For 15 point defects in crystals that contain scandium, the table gives the defect formation energy and maximum shift of a host atom as calculated with PBEsol using VASP.

```
crystal	crystal structure	defect	defect formation energy (eV)	max. shift of a host atom (Å)
ScInN2	Pmc2_1	In-on-Sc antisite, cell of 32 atoms	3.5	0.10
Sc5Al3N8	Cmm2	Sc vacancy (site 3 of 4), cell of 31 atoms	9.2	0.12
YScAl2N4	R-3m	Y-on-Al antisite, cell of 32 atoms	0.4	0.13
Li2ScAg2	C2/m	Li-on-Ag antisite, cell of 30 atoms	0.7	0.15
ScBiSO2	P-6m2	Sc-on-Bi antisite, cell of 30 atoms	-5.5	0.17
ScAlN2	P3m1	Sc-on-Al antisite, cell of 36 atoms	-1.0	0.18
ScAlCu2O4	P2/m	Sc-on-Cu antisite (6-fold site), cell of 32 atoms	-1.1	0.18
ScGa2InO6	P-3m1	O vacancy (next to 1 Ga and 3 In), cell of 29 atoms	4.4	0.19
ScGaN2	Imma	Ga vacancy (site 1 of 2), cell of 31 atoms	5.7	0.23
ScAl2N3	P3m1	Sc vacancy, cell of 23 atoms	9.4	0.23
ScAl2InO6	R3	Al vacancy (site 1 of 2), cell of 39 atoms	12.2	0.26
Sc4InN5	I4/m	N vacancy (next to 1 In and 5 Sc), cell of 29 atoms	3.0	0.26
ScAl2BiO6	R3	Al vacancy (site 2 of 2), cell of 39 atoms	9.8	0.31
NaScCdHg	P4mm	Sc-on-Cd antisite, cell of 32 atoms	0.8	0.32
Sc2InN3	Immm	O interstitial, +2.4% biaxial strain in the (001) plane, cell of 31 atoms	0.1	0.56
```

The O interstitial in Sc2InN3 has the largest maximum shift of a host atom in the table (0.56 Å). The smallest belongs to the In-on-Sc antisite in ScInN2 (0.10 Å). The defect formation energy does not follow the maximum shift of a host atom in any clear way here.

Defect energies are given for neutral defects, with atoms exchanged with the pure elements.